### Films that contain chlorine: minimum direct gap and electron affinity

Calculations with PBE in GPAW 26.7.0 provide the minimum direct gap and electron affinity of the 9 films that contain chlorine gathered in the table below. All structures had first been relaxed with PBEsol, and the present calculations were carried out on these relaxed structures.

| crystal | crystal structure | film | minimum direct gap (eV) | electron affinity (eV) |
|---|---|---|---|---|
| KCl(001) | rock salt | 15.6 Å | 5.0 | 1.2 |
| Cs2HfCl6(111) | Fm-3m | 11.9 Å | 4.3 | 2.5 |
| Cs2TiBr3Cl3(11-20) | R3m | 14.8 Å | 1.7 | 4.7 |
| Al2Ga2P2NCl3(100) | – | 10 Å, N at the surface | 2.2 | 4.3 |
| Cd2AsCl(11-20) | P3m1 | 8.9 Å | 0.7 | 4.4 |
| CsCl(110) | rock salt | 12.2 Å | 4.2 | 1.2 |
| SrCl2(010) | Pnnm | 16.6 Å | 5.2 | 2.4 |
| Na5Br2Cl3(001) | C2/m | 12.8 Å | 4.5 | 2.1 |
| AgCl(110) | rock salt | 15.4 Å | 1.0 | 4.6 |

Comparing the minimum direct gap with the electron affinity, one finds that a larger minimum direct gap goes with a smaller electron affinity in most of the table. The tendency does not hold everywhere. Compared with CsCl(110), SrCl2(010) has the larger minimum direct gap (5.2 eV against 4.2 eV) but an electron affinity that is larger, 2.4 eV against 1.2 eV.